Table of band gap, formation energy and mean nearest-neighbour distance for crystals that contain strontium

Below are 13 crystals that contain strontium. For each, the band gap, formation energy and mean nearest-neighbour distance were calculated with r2SCAN, using VASP 6.6.1.

| crystal | structure | band gap (eV) | formation energy (eV/atom) | mean nearest-neighbour distance (Å) |
|---|---|---|---|---|
| SrPb3 | R-3m | 0.00 | -0.44 | 3.3903 |
| SrLaCuO4 | Cmcm | 0.00 | -2.52 | 2.1128 |
| Sr2HgH6 | I4/mmm | 0.00 | -0.29 | 2.1636 |
| SrGaCu2 | R-3m | 0.00 | -0.28 | 2.6081 |
| BaSrScBiO6 | R3 | 2.45 | -2.70 | 2.2081 |
| Sr3Zr2HfO9 | Cmmm | 3.99 | -3.64 | 2.2261 |
| SrHfSi3O9 | P-6c2 | 5.40 | -3.35 | 1.7244 |
| Sr4P2O | I4/mmm | 1.55 | -1.78 | 2.6992 |
| SrZnAsF | P4/nmm | 1.06 | -2.12 | 2.5238 |
| SrPd2Sb2 | P4/nmm | 0.00 | -0.84 | 2.8381 |
| Sr3Si6N2O12 | P-3 | 5.23 | -2.94 | 1.7571 |
| SrSiAs2 | I-42d | 1.15 | -0.75 | 2.5483 |
| Sr2Au3PdGe4 | I2_12_12_1 | 0.00 | -0.57 | 2.7282 |

The formation energy and the band gap tend to move in opposite directions. Where the formation energy is higher, the band gap is mostly smaller. Compare SrSiAs2 and SrLaCuO4. The formation energy of SrSiAs2 is higher, at -0.75 eV/atom against -2.52 eV/atom. Yet its band gap is larger: 1.15 eV against 0.00 eV. Consider the 6 crystals that contain oxygen. Their mean formation energy is -2.82 eV/atom. The remaining crystals average -0.76 eV/atom.